Using SevenNet 0.13.0 at the SevenNet-0 level, the volume per atom and density were obtained for 10 crystals of three elements. They are listed below. The mean atomic mass is fixed by the formula and is not an output of the calculations.

```
crystal    structure  mean atomic mass (u)  volume per atom (Å³)  density (g/cm³)
Ag2BC          P-6m2                 59.64                12.692              7.8
Be4SO3          Imma                 14.51                 8.816              2.7
Mg4As2O9         P-3                 26.07                10.196              4.2
Ag5Pb2O6       P-31m                 80.75                15.970              8.4
Cs2SeBr6       Fm-3m                 91.58                37.782              4.0
Ce2Ni5Cu5       Amm2                 74.29                14.337              8.6
KNi2Se2       I4/mmm                 62.89                20.901              5.0
Ta2Nb4C3          Cm                 85.51                14.232             10.0
LaPd2P2       I4/mmm                 82.74                17.861              7.7
In6As5P           Cm                 91.21                28.985              5.2
```

At 37.782 Å³, the volume per atom of Cs2SeBr6 is the largest in the table. That of Be4SO3, 8.816 Å³, is the smallest. Where the mean atomic mass is higher, the volume per atom is mostly larger too. Compare Ta2Nb4C3 with KNi2Se2: the mean atomic mass is 85.51 u and 62.89 u respectively, so Ta2Nb4C3 has the higher mean atomic mass, yet its volume per atom is smaller (14.232 Å³ against 20.901 Å³). Averaged over the 3 crystals that contain oxygen, the volume per atom is 11.661 Å³, against 20.970 Å³ for the rest.